## Calculated values of maximum shift of a host atom, outward shift of the neighbours, density of states near the Fermi level and defect formation energy for silver vacancies

Calculations with PBEsol in VASP 6.6.1 gave the maximum shift of a host atom, outward shift of the neighbours, density of states near the Fermi level and defect formation energy of 9 silver vacancies, which are listed in the table.

| crystal | crystal structure | defect | max. shift of a host atom (Å) | mean outward shift of neighbours (Å) | DOS within 0.4 eV of the Fermi level (states/eV per atom) | defect formation energy (eV) |
|---|---|---|---|---|---|---|
| KAgMo2C2 | P-6m2 | Ag vacancy, cell of 23 atoms | 0.050 | 0.01 | 0.69 | 1.65 |
| SrAg2 | Imma | Ag vacancy, cell of 23 atoms | 0.108 | 0.00 | 0.41 | 0.37 |
| Na3In2Ag | Fd-3m | Ag vacancy, cell of 23 atoms | 0.050 | -0.04 | 0.35 | 0.80 |
| Ag3Pt | Cu3Au type | Ag vacancy, cell of 31 atoms | 0.071 | -0.04 | 0.35 | 1.35 |
| Ag2AuPd | Pmm2 | Ag vacancy (next to 6 Ag, 4 Au and 2 Pd), cell of 31 atoms | 0.074 | -0.04 | 0.34 | 0.90 |
| InAg3 | Cmmm | Ag vacancy (site 1 of 2), +0.5% biaxial strain in the (110) plane, cell of 31 atoms | 0.072 | -0.03 | 0.31 | 0.63 |
| LiAg3 | P6_3/mmc | Ag vacancy, cell of 23 atoms | 0.057 | -0.03 | 0.28 | 0.94 |
| Zn2AgAu | Heusler | Ag vacancy, cell of 31 atoms | 0.137 | -0.14 | 0.27 | 0.28 |
| Ag5Pb2O6 | P-31m | Ag vacancy (6-fold site), cell of 25 atoms | 0.090 | 0.09 | 0.09 | 0.52 |

Where the maximum shift of a host atom was larger, the defect formation energy was usually lower. Against this, the Ag vacancy in Ag3Pt had a larger maximum shift of a host atom than the Ag vacancy in Na3In2Ag (0.071 Å and 0.050 Å), while its defect formation energy was higher (1.35 eV and 0.80 eV).

The defects were neutral, and their energies refer to atoms exchanged with the pure elements.